Results for point defects in crystals that contain titanium: outward shift of the neighbours and maximum shift of a host atom

The table below lists the outward shift of the neighbours and maximum shift of a host atom of 8 point defects in crystals that contain titanium, as calculated with EAM in LAMMPS.

| crystal | crystal structure | defect | mean outward shift of neighbours (Å) | max. shift of a host atom (Å) |
|---|---|---|---|---|
| TiAl | WC type | Al-on-Ti antisite, cell of 36 atoms | −0.01 | 0.012 |
| TiAl2 | I4_1/amd | Ti-on-Al antisite (next to 8 Al and 4 Ti), cell of 24 atoms | 0.01 | 0.026 |
| ZrTi2 | P6/mmm | Ti-on-Zr antisite, cell of 36 atoms | −0.02 | 0.029 |
| TiTaNi4 | F-43m | Ni-on-Ta antisite, cell of 24 atoms | 0.00 | 0.035 |
| TiW7 | P2/m | Ti-on-W antisite (site 2 of 4), cell of 32 atoms | 0.00 | 0.037 |
| Ti6AgAu | Fm-3m | Ag vacancy, cell of 31 atoms | −0.04 | 0.044 |
| Zr2Ti3 | Cm | Zr-on-Ti antisite (site 4 of 6), cell of 30 atoms | 0.03 | 0.054 |
| TiAlCu | P3m1 | Cu-on-Ti antisite, cell of 27 atoms | −0.03 | 0.055 |

No clear relation between maximum shift of a host atom and outward shift of the neighbours is apparent in this table. Of the crystals in the table, the Cu-on-Ti antisite in TiAlCu has the largest maximum shift of a host atom, at 0.055 Å, and the Al-on-Ti antisite in TiAl has the smallest, at 0.012 Å.